The following table contains calculated values of density and volume per atom for 7 crystals that contain ytterbium. The calculations were carried out in MACE with MACE-MPA-0+D3(BJ). It should be kept in mind that the mean atomic mass follows from the formula and is not a result of the calculations.

\begin{tabular}{lrrr}
\hline
crystal & mean atomic mass (u) & density (g/cm³) & volume per atom (Å³) \\
\hline
BaYbPI (R3m) & 117.06 & 5.9 & 33.2 \\
BaYbPBr (R3m) & 105.31 & 5.6 & 31.0 \\
YbMg2Sb2 (P-3m1) & 93.04 & 5.6 & 27.5 \\
Yb2SO (P4/mmm) & 98.54 & 9.4 & 17.4 \\
Ba2YbSbO6 (Fm-3m) & 66.55 & 7.2 & 15.3 \\
YbGdAl2O6 (P-3m1) & 48.03 & 6.7 & 11.9 \\
YbH2 (Pnma) & 58.36 & 9.0 & 10.8 \\
\hline
\end{tabular}

- Of all crystals in the table, BaYbPI has the largest volume per atom, 33.2 Å³, while YbH2 has the smallest volume per atom, 10.8 Å³.
- A larger volume per atom mostly goes with a higher mean atomic mass in this table, but not in every case.
- The trend does not hold everywhere. Compared with Yb2SO, YbMg2Sb2 has a larger volume per atom (27.5 Å³ against 17.4 Å³), but its mean atomic mass is lower (93.04 u against 98.54 u).
- The 3 crystals that contain oxygen have a mean volume per atom of 14.9 Å³. For the others, a mean of 25.6 Å³ is found.